## The densities of states near the Fermi level of crystals that contain silicon

I ran RPBE calculations in Quantum ESPRESSO for 11 crystals that contain silicon, and the table gives the densities of states near the Fermi level that came out of them. The geometries were fixed in advance by a relaxation with PBEsol, and these calculations used them as they were. The column for mean atomic mass needs no calculation. It follows from the formula of each crystal.

| crystal | structure | mean atomic mass (u) | DOS within 0.2 eV of the Fermi level (states/eV per atom) |
|---|---|---|---|
| LaIr3Si2 | P6/mmm | 129 | 0.315 |
| Ni6Si2C | P-62m | 47 | 0.290 |
| Ni2SiGe | P2_1 | 55 | 0.360 |
| Pt2SiGe | Pmc2_1 | 123 | 0.239 |
| ZrTaWSi6 | P2 | 69 | 0.305 |
| MoSiC2 | P3m1 | 37 | 0.439 |
| ZrVMoSi6 | P2 | 45 | 0.365 |
| Si2Ge4SnPb | Fmm2 | 84 | 0.035 |
| NbW2Si5Ge | I4mm | 75 | 0.214 |
| CoNiRuSi6 | P3m1 | 43 | 0.368 |
| TiW2Si5Ge | I4mm | 70 | 0.234 |

Of all the crystals here, MoSiC2 has the highest density of states near the Fermi level (0.439 states/eV per atom), while Si2Ge4SnPb has the lowest (0.035 states/eV per atom). As a tendency, the mean atomic mass falls as the density of states near the Fermi level rises in this table. Compare LaIr3Si2 with TiW2Si5Ge. Although LaIr3Si2 has the higher density of states near the Fermi level, 0.315 states/eV per atom against 0.234 states/eV per atom, its mean atomic mass of 129 u is higher than that of TiW2Si5Ge, 70 u. The mean density of states near the Fermi level is 0.216 states/eV per atom for the 5 crystals that contain germanium and 0.347 states/eV per atom for all other crystals here.